Computed density and volume per atom for a set of crystals of space group Cm

The table below lists the density and volume per atom of 15 crystals of space group Cm, calculated with rVV10 in the unnamed plane-wave code. Unlike the other columns, the mean atomic mass is determined by the formula alone and is not a result of the calculations.

```
crystal,density (g/cm³),volume per atom (Å³),mean atomic mass (u)
Al2B4AsN5,2.590,12.937,20.2
Pd2SiGeS6,3.885,21.627,50.6
Sc2TeSeS,4.325,25.226,65.7
In2TeSe,5.321,34.030,109.1
GeSb2Te3S,5.659,30.643,104.4
Ge2SnPbSe3S,5.807,26.457,92.5
Mo4Te3S5,5.944,21.577,77.2
ReMo3Se2S6,5.953,19.161,68.7
GaInSbN,6.148,21.628,80.1
Si2Pb2Te3Se3,6.183,29.282,109.0
PtGe4Te4S,6.371,26.796,102.8
Sn3Pb3Te3SeS2,6.696,31.075,125.3
Bi3SbTe2Se4,6.963,31.473,132.0
TaMo3Se8,7.067,21.551,91.7
Hf2Te3Se,7.506,30.188,136.5
```

- The volume per atom is largest for In2TeSe (34.030 Å³) and smallest for Al2B4AsN5 (12.937 Å³).
- The data suggest that the mean atomic mass is generally higher in crystals whose volume per atom is larger.
- One departure from the trend involves Sc2TeSeS and TaMo3Se8: Sc2TeSeS has the larger volume per atom of the two (25.226 Å³ versus 21.551 Å³) but the lower mean atomic mass (65.7 u versus 91.7 u).
- The 9 crystals that contain tellurium have a mean volume per atom of 28.921 Å³, compared with 20.560 Å³ for the remainder.